For this sheet I ran LDA calculations in FLEUR on 8 crystals that contain strontium. The table gives the resulting effective hole mass, band gap and effective electron mass. I took the crystal structures from earlier relaxations with r2SCAN. I obtained the mean atomic mass from the formula of each crystal, not from the calculations.

| crystal | hole mass (mₑ) | band gap (eV) | electron mass (mₑ) | mean atomic mass (u) |
|---|---|---|---|---|
| BaSrSn (half-Heusler) | 0.472 | 0.3 | 1.116 | 114.6 |
| SrTiAl2O6 (P4/mmm) | 0.620 | 0.4 | 0.867 | 28.5 |
| SrO (rock salt) | 0.814 | 3.2 | 0.506 | 51.8 |
| SrS (rock salt) | 0.503 | 2.3 | 0.409 | 59.8 |
| BaSrCu2S2F2 (P4mm) | 0.851 | 1.5 | 0.308 | 56.8 |
| Sr2SiGeO6 (P4/mmm) | 0.924 | 1.1 | 0.240 | 37.2 |
| SrAg2S2 (P-3m1) | 0.291 | 0.6 | 0.121 | 73.5 |
| SrAg2Te2 (P-3m1) | 0.169 | 0.6 | 0.079 | 111.7 |

Among these crystals, the effective hole mass of Sr2SiGeO6 is largest, at 0.924 mₑ, while that of SrAg2Te2 is smallest, at 0.169 mₑ. Crystals with a higher mean atomic mass mostly have a smaller effective hole mass.

The tendency does not hold for BaSrCu2S2F2 and SrTiAl2O6: although the mean atomic mass of BaSrCu2S2F2 (56.8 u) is higher than that of SrTiAl2O6 (28.5 u), the effective hole mass of BaSrCu2S2F2 (0.851 mₑ) is larger than that of SrTiAl2O6 (0.620 mₑ). The 3 crystals that contain oxygen have a mean effective hole mass of 0.786 mₑ. For the others the mean is 0.457 mₑ. LDA usually underestimates band gaps compared with measurement.